Crystals that contain rubidium: band gap, formation energy and effective electron mass

We calculate the band gap, formation energy and effective electron mass of 18 crystals that contain rubidium with r2SCAN in GPAW and collect the values in the table below.

```
crystal,band gap (eV),formation energy (eV/atom),electron mass (mₑ)
CsRb2KZr2F12 (P3m1),7.55,-3.68,4.267
Rb2Co3S4 (Fmmm),1.25,-0.84,1.089
Rb4ZnHgCl8 (Pm),3.60,-1.79,0.872
RbK3Sn2I12 (P1),1.12,-1.17,0.673
RbKSnI6 (Pc),1.08,-1.18,0.645
Rb3KSn2I12 (P1),1.01,-1.19,0.611
Rb3NaH4 (C2),3.29,-0.23,0.526
Rb2SnCl6 (Fm-3m),3.05,-1.76,0.518
Cs3RbH4 (Pm-3m),2.19,-0.26,0.495
RbKSr2Cl6 (Cmmm),5.51,-2.57,0.456
RbCl (rock salt),5.59,-2.23,0.434
Rb8SiGeO8 (P1),3.04,-1.94,0.426
RbBr (rock salt),4.89,-2.09,0.387
Rb2Li2SeS (Pmm2),3.11,-1.39,0.315
Rb2Li2SeS (P4mm),3.16,-1.39,0.314
RbI (CsCl type),4.15,-1.84,0.300
Rb2AgSbBr6 (Fm-3m),1.06,-1.30,0.278
Cs3RbAu4 (Im-3m),0.79,-0.36,0.269
```

The table shows a tendency for the formation energy to decrease as the band gap increases. Rb3NaH4 and Rb2AgSbBr6 go against this tendency: Rb3NaH4 has the larger band gap (3.29 eV against 1.06 eV), yet its formation energy is higher (-0.23 eV/atom against -1.30 eV/atom). Cs3RbH4 and Rb3KSn2I12 also break the tendency: Cs3RbH4 has the larger band gap (2.19 eV against 1.01 eV), yet its formation energy is higher than that of Rb3KSn2I12 (-0.26 eV/atom against -1.19 eV/atom). We split the table: the 4 crystals that contain tin average 1.56 eV in band gap, the others 3.51 eV. Cs3RbAu4 shows the smallest band gap, 0.79 eV, and CsRb2KZr2F12 the largest, 7.55 eV.

We cannot tell from such calculations whether each of these crystals can be made, and some exist only on paper.